# Calculated band gaps for crystals of space group Imm2

The band gaps shown here were obtained from MS2 calculations in GPAW 26.7.0 for 9 crystals of space group Imm2. Before these calculations, all structures had been relaxed with PBE. Unlike the other columns, the mean atomic mass did not come from the calculations, since it follows from the formula alone.

```
crystal    band gap (eV)  mean atomic mass (u)
SiPb2               0.00                147.49
In5AsP4             0.58                 77.29
Ga2InAs2P           0.68                 72.51
Ga5SbP4             0.92                 59.43
Al3Sb2As            1.43                 66.56
Al2GaAs2P           1.84                 50.75
Al2InAs2P           1.89                 58.27
HfTi2SnO8           2.22                 43.41
BaCaTi2O6           2.85                 36.91
```

I found that a higher mean atomic mass usually went together with a smaller band gap. Al3Sb2As and Ga5SbP4 went against this. With 66.56 u, Al3Sb2As had a higher mean atomic mass than Ga5SbP4, which had 59.43 u. Even so, the band gap of Al3Sb2As, 1.43 eV, was larger than that of Ga5SbP4, 0.92 eV.

These calculations did not show whether all of these crystals can actually be made, and some of them exist only on paper.